We calculate the band gaps of 6 crystals of space group Imma that contain oxygen with r2SCAN, using the unnamed plane-wave code, and collect the results in the table below. We take the crystal structures as relaxed with PBE and do not relax them again. The column for the mean atomic mass follows from each formula and needs no calculation.

```
crystal	mean atomic mass (u)	band gap (eV)
SrHfO3	62.82	4.57
SrSnO3	50.87	2.20
SrZrO3	45.37	4.09
AlCuSnO4	39.03	0.00
ZnCoNiO4	35.29	0.00
ZnFeNiO4	34.84	0.00
```

The table shows a tendency for the mean atomic mass to increase with the band gap. SrZrO3 departs from this tendency. Its band gap is larger than that of SrSnO3 (4.09 eV against 2.20 eV), but its mean atomic mass is lower (45.37 u against 50.87 u). The 3 crystals that contain strontium have a mean band gap of 3.62 eV, and the others have one of 0.00 eV.